# Calculated band gap, density and volume per atom of crystals that contain silicon

For 13 crystals that contain silicon, the band gap, density and volume per atom were calculated with HSE06, using the unnamed code, and are collected in the table.

```
crystal      structure  band gap (eV)  density (g/cm³)  volume per atom (Å³)
SiPbO4           F-43m           3.04              3.5                  23.8
Si5Ge6Pb          P3m1           0.00              4.8                  22.8
SiSnP2           I-42d           0.00              4.1                  21.4
SiO2            C222_1           7.38              2.1                  15.5
Si2GeC           P-4m2           0.00              3.9                  15.0
TaMoSi2Ge2        Amm2           0.00              9.0                  14.6
TaSi2             Fddd           0.00              9.0                  14.5
TiTaSi4           P2/c           0.00              6.7                  14.1
TiSi2             Cmcm           0.00              4.1                  14.0
HfNi2Si2        I4/mmm           0.00              8.8                  13.4
CoNi2RuSi8        R-3m           0.00              5.3                  13.2
Li6SiSn2F18         P3           8.21              3.6                  11.2
SiC             P6_3mc           3.14              3.2                  10.3
```

The mean density is 8.2 g/cm³ for the 3 crystals that contain tantalum and 4.3 g/cm³ for all others. In general, the band gap is smaller where the density is higher. An exception is seen for Li6SiSn2F18 and SiC: Li6SiSn2F18 has the higher density of the two (3.6 g/cm³ against 3.2 g/cm³), yet its band gap is larger (8.21 eV against 3.14 eV).